I calculated the lattice parameter a and density of states near the Fermi level of 7 crystals of space group P4/mmm that contain boron with r2SCAN in the unnamed code, and the table below lists the results. The mean atomic mass is not a result of the calculations. It follows from the formula.

<table>
<tr><th>crystal</th><th>a (Å)</th><th>DOS within 0.2 eV of the Fermi level (states/eV per atom)</th><th>mean atomic mass (u)</th></tr>
<tr><td>TiVB2</td><td>3.1066</td><td>0.36</td><td>30.1</td></tr>
<tr><td>HfVB2</td><td>3.2348</td><td>0.36</td><td>62.8</td></tr>
<tr><td>ZrVB2</td><td>3.2681</td><td>0.36</td><td>40.9</td></tr>
<tr><td>HfTiB2</td><td>3.3210</td><td>0.55</td><td>62.0</td></tr>
<tr><td>Hg3BN3</td><td>3.3845</td><td>0.18</td><td>93.5</td></tr>
<tr><td>ZrHfSiB</td><td>3.6271</td><td>0.37</td><td>77.2</td></tr>
<tr><td>LaCd2Ru2B</td><td>4.2919</td><td>0.62</td><td>96.1</td></tr>
</table>

The mean atomic mass and the lattice parameter a tend to rise together in this table, although a few rows break the pattern. One exception is HfVB2: its mean atomic mass is higher than that of ZrVB2 (62.8 u against 40.9 u), yet its lattice parameter a is smaller (3.2348 Å against 3.2681 Å).